Crystals that contain oxygen and their calculated elastic constant C11, transverse speed of sound and shear modulus

We consider 12 crystals that contain oxygen. Their elastic constant C11, transverse speed of sound and shear modulus, given in the table, are results of PET-MAD-S 1.6 calculations carried out in UPET.

```
crystal            C11 (GPa)  transverse speed of sound (km/s)  shear modulus (GPa)
CdO (rock salt)       221.61                              2.59                55.05
Cu2PdO4 (I4_1/a)      255.50                              2.77                52.58
Sr3P2O8 (R-3m)        157.25                              3.25                47.79
MgIn2O4 (spinel)      211.51                              3.25                62.53
SbO2 (fluorite)       394.74                              3.54                87.33
Na2TiWO6 (P4/mmm)     403.52                              4.34               101.59
ZrSiO (P4/nmm)        294.84                              4.54               116.53
Li8GeO6 (P6_3cm)      153.40                              4.57                56.36
ZrO2 (fluorite)       569.06                              4.62               132.75
Mg4As2O9 (P-3c1)      322.90                              4.68                97.06
K2TaVO6 (P4/mmm)      402.98                              4.78               129.49
Sr2VAlO6 (P4/mmm)     326.08                              4.85               123.84
```

The highest shear modulus in the table belongs to ZrO2 (132.75 GPa), the lowest to Sr3P2O8 (47.79 GPa). A general tendency may be observed here: the higher the shear modulus, the higher, as a rule, the elastic constant C11. Consider, as a counterexample, ZrSiO and SbO2. The shear modulus is 116.53 GPa for ZrSiO and 87.33 GPa for SbO2, whereas the elastic constant C11 is 294.84 GPa and 394.74 GPa, so the elastic constant C11 of ZrSiO is lower despite its higher shear modulus. MgIn2O4 and Cu2PdO4 provide another counterexample. With 62.53 GPa against 52.58 GPa, MgIn2O4 has the higher shear modulus of the two, but its elastic constant C11, 211.51 GPa, is lower than the value of 255.50 GPa for Cu2PdO4.